This page gathers elastic constant C44 and Debye temperature for 9 crystals of space group P3m1. None of these numbers are measured. They come from PET-OMAD-S+D3(BJ) calculations run in UPET. The mean atomic mass in the table is not a calculated result. It follows directly from the formula.

| crystal | mean atomic mass (u) | C44 (GPa) | elastic Debye temperature (K) |
|---|---|---|---|
| Mg2ZnCdTe4 | 92.10 | 10.4 | 171.93 |
| Mg2ZnCdSe4 | 67.79 | 11.5 | 204.89 |
| Mg2ZnCdS4 | 44.33 | 14.9 | 278.47 |
| MgBeHgS3 | 55.01 | 17.7 | 259.77 |
| In2AsP | 83.88 | 23.4 | 252.33 |
| AlGaInP3 | 50.74 | 31.4 | 364.63 |
| Al5InP6 | 36.30 | 34.5 | 446.33 |
| ZnSiN2 | 30.37 | 71.1 | 670.43 |
| Sc5In3N8 | 42.58 | 104.2 | 495.43 |

Sc5In3N8 comes out on top in elastic constant C44, at 104.2 GPa, while Mg2ZnCdTe4 sits at the bottom with 10.4 GPa. On the whole, a higher Debye temperature goes with a higher elastic constant C44 in this table. Expect some exceptions. The tendency does not hold for Mg2ZnCdS4 and In2AsP. The Debye temperature of Mg2ZnCdS4 is 278.47 K and that of In2AsP is 252.33 K, but the elastic constant C44 of Mg2ZnCdS4 (14.9 GPa) is lower than that of In2AsP (23.4 GPa).